Table of density of states near the Fermi level and work function for films with (10-10) faces

For 8 films with (10-10) faces, the density of states near the Fermi level and work function were calculated at the PBEsol level using Quantum ESPRESSO. The results are collected in the following table.

```
crystal           crystal structure                     film  DOS within 0.2 eV of the Fermi level (states/eV per atom)  work function (eV)
Zr2HfN3(10-10)                    –   8 Å, Hf at the surface                                                      0.380                3.74
Pb(10-10)                       hcp                   17.9 Å                                                      0.575                3.79
HfTiN2(10-10)                 P-3m1                    6.2 Å                                                      0.485                4.02
Ta4W2C3(10-10)                    –    8 Å, W at the surface                                                      0.621                4.12
MoB2(10-10)                P6_3/mmc                    7.6 Å                                                      0.341                4.45
WMoGe2(10-10)                     –   8 Å, Ge at the surface                                                      0.717                4.49
Ta3Ru2N5(10-10)                   –   8 Å, Ru at the surface                                                      0.431                4.71
Al7Ga2Pt6(10-10)                  –  11 Å, Ga at the surface                                                      0.320                4.84
```

At one end of the work function range stands Al7Ga2Pt6(10-10) with 4.84 eV. At the other end stands Zr2HfN3(10-10) with 3.74 eV. Plotting the work function against the density of states near the Fermi level for these entries gives no recognizable trend.